Calculated mean nearest-neighbour distance, formation energy and density of crystals that contain aluminium

Listed below are 16 crystals that contain aluminium with their mean nearest-neighbour distance, formation energy and density. The values were calculated in GPAW at the PBEsol level.

| crystal | structure | mean nearest-neighbour distance (Å) | formation energy (eV/atom) | density (g/cm³) |
|---|---|---|---|---|
| VAlO4 | P-42_1m | 1.80 | -2.4538 | 4.069 |
| LuAlGa2O6 | R3 | 1.96 | -2.5669 | 7.045 |
| Lu2ScAlO6 | I4/m | 1.97 | -3.2987 | 7.913 |
| YScAlN3 | Imm2 | 2.15 | -1.5595 | 4.919 |
| Al3B2SbAs4 | Cm | 2.27 | 0.0643 | 4.313 |
| Al4CoIr | P4/mmm | 2.47 | -0.5271 | 6.282 |
| Al7Co3Ni2Pt2 | P2/m | 2.49 | -0.6959 | 8.367 |
| AlCuAg | I4mm | 2.59 | -0.1317 | 7.737 |
| LaAl2Pd2 | P4/nmm | 2.67 | -0.8445 | 6.978 |
| MnAlAgPt | F-43m | 2.68 | -0.3138 | 10.756 |
| NbAl6W | C2/m | 2.69 | -0.2636 | 5.953 |
| AlMo3 | R-3m | 2.69 | -0.0215 | 8.654 |
| Y2MgAlIr2 | Pmma | 2.76 | -0.6393 | 9.152 |
| ZrHfAl6 | I4mm | 2.82 | -0.4597 | 5.284 |
| AlGaIn2Te4 | I222 | 2.86 | -0.1541 | 6.222 |
| Al2In | I4/mmm | 2.89 | 0.1072 | 4.838 |

The mean nearest-neighbour distance ranged from 1.80 Å for VAlO4 to 2.89 Å for Al2In. In most cases, a larger mean nearest-neighbour distance went with a higher formation energy. One counterexample was Y2MgAlIr2, whose mean nearest-neighbour distance of 2.76 Å was larger than that of Al3B2SbAs4, at 2.27 Å. Its formation energy, -0.6393 eV/atom, was nevertheless lower than the 0.0643 eV/atom found for Al3B2SbAs4.